Computed density and volume per atom for crystals that contain rhodium

For 9 crystals that contain rhodium, the following table gives the density and volume per atom as calculated with PBE in VASP. Unlike the other columns, the mean atomic mass needs no calculation: it comes straight from the formula.

```
crystal             density (g/cm³)  mean atomic mass (u)  volume per atom (Å³)
Rh2Ru (P6/mmm)                11.92                102.30                 14.25
AlRh2 (Cmmm)                   8.82                 77.60                 14.61
Rh3Te (Cu3Au type)            11.58                109.08                 15.64
NaRh2 (P6/mmm)                 7.92                 76.27                 15.99
AgRh4 (P4/mmm)                 8.86                103.90                 19.48
Ta4Rh (Pm-3m)                 12.69                165.34                 21.63
ScIn3Rh (P6/mmm)               5.88                 98.47                 27.82
CsRh2 (P4/nmm)                 6.13                112.91                 30.60
Cs3Rh (Cu3Au type)             4.71                125.41                 44.25
```

Looking down the volume per atom column, the largest value belongs to Cs3Rh (44.25 Å³) and the smallest to Rh2Ru (14.25 Å³). On the whole, crystals with a higher density have a smaller volume per atom, though not every pair follows this. Ta4Rh goes against this: its density is higher than that of AlRh2 (12.69 g/cm³ against 8.82 g/cm³), yet its volume per atom is larger (21.63 Å³ against 14.61 Å³). Why is Ta4Rh denser than AlRh2 when it has the larger volume per atom? Its atoms weigh more on average, 165.34 u against 77.60 u. Density is the mean atomic mass divided by the volume per atom, and the difference in mass is large enough to outweigh the difference in volume.